Density and mean nearest-neighbour distance computed for crystals that contain oxygen

This table lists the density and mean nearest-neighbour distance of 10 crystals that contain oxygen, calculated with SevenNet-0 in SevenNet. The mean atomic mass is determined by the formula and is therefore independent of the method used. Calculations of this kind do not show whether all of these crystals can be made. Some of them exist only on paper.

\begin{tabular}{lrrrr}
\hline
crystal & structure & mean atomic mass (u) & density (g/cm³) & mean nearest-neighbour distance (Å) \\
\hline
NaCdAsO4 & Pnma & 39.19 & 4.5 & 1.903 \\
Ti2CdSnO6 & R3 & 42.28 & 5.4 & 1.982 \\
LaYAl2O6 & R32 & 37.78 & 5.8 & 2.004 \\
ZrHf6TiO16 & Amm2 & 61.08 & 9.0 & 2.018 \\
LiScO2 & Pnma & 20.97 & 2.9 & 2.023 \\
Sr3TiRuO7 & I4mm & 43.65 & 5.4 & 2.130 \\
SrCaRu2O6 & P4/mmm & 42.58 & 5.7 & 2.139 \\
ZnPt3S4O2 & Amm2 & 81.09 & 8.4 & 2.192 \\
TiSnSO2 & P4/mmm & 46.13 & 5.1 & 2.222 \\
ZrHf5O2 & C2 & 126.96 & 12.1 & 2.234 \\
\hline
\end{tabular}

A larger mean nearest-neighbour distance goes, for most of the crystals, with a higher mean atomic mass. LiScO2 and Ti2CdSnO6 run against the tendency: with a mean nearest-neighbour distance of 2.023 Å against 1.982 Å, LiScO2 has the larger mean nearest-neighbour distance, whereas its mean atomic mass, 20.97 u against 42.28 u, is lower.

A further exception concerns SrCaRu2O6 and ZrHf6TiO16. SrCaRu2O6 has the larger mean nearest-neighbour distance (2.139 Å against 2.018 Å), yet its mean atomic mass is lower (42.58 u against 61.08 u). TiSnSO2 and ZrHf5O2 have nearly the same mean nearest-neighbour distance (2.222 Å and 2.234 Å) but clearly different values of the mean atomic mass (46.13 u and 126.96 u).